## Table of lattice parameter a and density for crystals of space group R-3m that contain sulfur

Here I have collected lattice parameter a and density for 10 crystals of space group R-3m that contain sulfur. All values were calculated with vdW-DF-C09, using SIESTA.

```
crystal  a (Å)  density (g/cm³)
KYS2     3.996            3.186
ZrS2     3.630            3.915
GaS      3.605            3.915
Zn4SnS5  3.660            5.096
MoS2     3.146            5.209
Cd4SnS5  3.893            5.834
YTlS2    3.968            5.872
SnPb4S5  4.184            7.097
TaS2     3.324            7.318
Hg4SnS5  3.924            8.494
```

Lattice parameter a and density do not appear to be connected in any clear way here.